Maximum atomic spin moment and band gap on the k-point mesh for a set of crystals of space group Cc

Listed are 7 crystals of space group Cc together with their maximum atomic spin moment and band gap on the k-point mesh. The numbers come from calculations with r2SCAN, run in VASP. Structures were relaxed with PBE+U first, and the properties were then calculated on those fixed structures with a different method. Zero stands for any gap under 0.1 eV. No calculation is behind the mean atomic mass. It is fixed by the composition given in the formula.

```
crystal,max. spin moment of an atom (μB),gap on the k-point mesh (eV),mean atomic mass (u)
Sr4MnFeO6,4.23,0.9,46
Nb2Zn2Fe2O9,3.66,0.5,38
Cr3SnPbO9,2.86,0.3,45
NaCoAs3O9,2.72,1.1,32
V3In2SnO8,2.50,0.0,45
CsVS2O6,1.86,0.6,34
Li5V2O6,1.70,0.5,18
```

At 4.23 μB, Sr4MnFeO6 tops the table in maximum atomic spin moment, while Li5V2O6 sits at the bottom with 1.70 μB. There is a general tendency for a larger maximum atomic spin moment to go with a higher mean atomic mass. Do not expect it to hold for every pair. Compare Nb2Zn2Fe2O9 with V3In2SnO8. The maximum atomic spin moment is 3.66 μB for Nb2Zn2Fe2O9 and 2.50 μB for V3In2SnO8, so Nb2Zn2Fe2O9 has the larger maximum atomic spin moment. Even so, its mean atomic mass is lower: 38 u against 45 u. Averaged over the 3 crystals that contain vanadium, the maximum atomic spin moment is 2.02 μB, compared with 3.37 μB for the rest.

Whether a crystal in this list can be made is a separate question that such calculations do not answer, and some exist only on paper.